This table collects calculated volume per atom, density and band gap for 9 crystals of space group P-3m1, obtained with TPSS in VASP 6.6.1. The mean atomic mass is taken from the formula, so it is not an output of the calculations.

\begin{tabular}{lrrrr}
\hline
crystal & volume per atom (Å³) & density (g/cm³) & band gap (eV) & mean atomic mass (u) \\
\hline
Hf2SiN4 & 13.4 & 7.818 & 0.00 & 63 \\
LiAuSn2 & 22.6 & 8.091 & 0.00 & 110 \\
Ge3C & 18.2 & 5.250 & 0.00 & 57 \\
Al2InNi3 & 13.0 & 7.326 & 0.00 & 57 \\
CaCd2Sb2 & 29.0 & 5.815 & 0.24 & 102 \\
Na2PtC2 & 18.6 & 4.725 & 0.32 & 53 \\
K2PtC2 & 24.6 & 4.017 & 0.99 & 59 \\
Rb2PtC2 & 27.1 & 4.778 & 1.16 & 78 \\
Cs2PtC2 & 29.8 & 5.399 & 1.26 & 97 \\
\hline
\end{tabular}

For Na2PtC2 0.32 eV, K2PtC2 0.99 eV, Rb2PtC2 1.16 eV, Cs2PtC2 1.26 eV, one element goes down its group from crystal to crystal, and each step raises the band gap. As a tendency, the volume per atom increases with the band gap, so crystals with a larger band gap mostly show a larger volume per atom.

The tendency does not hold for K2PtC2 and CaCd2Sb2. Although the band gap of K2PtC2 is larger (0.99 eV against 0.24 eV), its volume per atom is smaller (24.6 Å³ against 29.0 Å³). On average, the band gap is 0.93 eV for the 4 crystals that contain platinum and 0.05 eV for the rest.